Listed: lattice parameter b and mean nearest-neighbour distance of 7 crystals of space group Immm that contain fluorine. All values were calculated with PET-MAD-S 1.6 in UPET.

```json
[
  {"crystal": "Li3Ag2F5", "b (Å)": 4.412, "mean nearest-neighbour distance (Å)": 2.05},
  {"crystal": "ZnSn2F6", "b (Å)": 5.251, "mean nearest-neighbour distance (Å)": 2.12},
  {"crystal": "ZnCd2F6", "b (Å)": 5.278, "mean nearest-neighbour distance (Å)": 2.21},
  {"crystal": "Ca2ZnF6", "b (Å)": 5.302, "mean nearest-neighbour distance (Å)": 2.22},
  {"crystal": "Cd2HgF6", "b (Å)": 5.446, "mean nearest-neighbour distance (Å)": 2.34},
  {"crystal": "Sr2CaF6", "b (Å)": 5.692, "mean nearest-neighbour distance (Å)": 2.41},
  {"crystal": "BaCa2F6", "b (Å)": 5.768, "mean nearest-neighbour distance (Å)": 2.40}
]
```

As a rule, the lattice parameter b rises with the mean nearest-neighbour distance in this table. An exception is Sr2CaF6: its mean nearest-neighbour distance is larger than that of BaCa2F6 (2.41 Å against 2.40 Å), yet its lattice parameter b is smaller (5.692 Å against 5.768 Å). Averaged over the 3 crystals that contain calcium, the lattice parameter b is 5.587 Å. Over the remaining crystals it is 5.097 Å. The largest lattice parameter b in the table is found for BaCa2F6 (5.768 Å), the smallest for Li3Ag2F5 (4.412 Å).